### Maximum gap near the Fermi level and maximum atomic spin moment of point defects in crystals that contain aluminium

What follows are the calculated maximum gap near the Fermi level and maximum atomic spin moment of 8 point defects in crystals that contain aluminium. The method was HSE06, and the program was VASP 6.6.1. The crystal structures were relaxed beforehand with PBE.

```
crystal   crystal structure                                                               defect  max. gap near the Fermi level (eV)  max. spin moment of an atom (μB)
AlSb            zinc blende                                  Al-on-Sb antisite, cell of 32 atoms                               1.014                              0.12
AlIn2N3              Cmc2_1                                         Al vacancy, cell of 23 atoms                               0.923                              0.57
YAl2N3                P-3m1                                          Y vacancy, cell of 23 atoms                               0.997                              0.29
AlP             zinc blende                                          P vacancy, cell of 53 atoms                               1.412                              0.04
Al3Sb2As               Imm2  Sb vacancy, −1% biaxial strain in the (001) plane, cell of 29 atoms                               0.419                              0.06
Al2AsP                 P3m1                  Al vacancy (next to 3 As and 1 P), cell of 35 atoms                               1.228                              0.29
MgAlGaO4               Imma                                           Bi-doped, cell of 28 atoms                               2.392                              0.34
AlInSbAs               Pmm2                                         Sb vacancy, cell of 31 atoms                               0.405                              0.05
```

Sorting the crystals by maximum gap near the Fermi level does not sort them by maximum atomic spin moment in any recognisable way. The mean maximum gap near the Fermi level comes to 0.613 eV for the 3 crystals that contain antimony. It comes to 1.390 eV for all the others. The maximum gap near the Fermi level spans a range from 0.405 eV for the Sb vacancy in AlInSbAs to 2.392 eV for Bi-doped MgAlGaO4.